Listing of lattice parameter a and density for crystals with the rock-salt structure that contain arsenic

We calculate lattice parameter a and density for 8 crystals with the rock-salt structure that contain arsenic with r2SCAN, using VASP 6.6.1, and list them below. The formula alone fixes the mean atomic mass, so no calculation enters that column.

```
crystal  mean atomic mass (u)   a (Å)  density (g/cm³)
DyAs                   118.71  5.8278             7.97
SnAs                    96.82  5.7512             6.76
InAs                    94.87  5.6875             6.85
AgAs                    91.40  5.3943             7.74
NbAs                    83.91  5.2654             7.63
GaAs                    72.32  5.3295             6.35
BAs                     42.87  4.6034             5.84
AsH                     37.96  4.4509             5.72
```

A higher mean atomic mass mostly goes with a larger lattice parameter a. Exceptions exist, among them NbAs and GaAs. The mean atomic mass of NbAs is higher (83.91 u versus 72.32 u), while its lattice parameter a is smaller (5.2654 Å versus 5.3295 Å).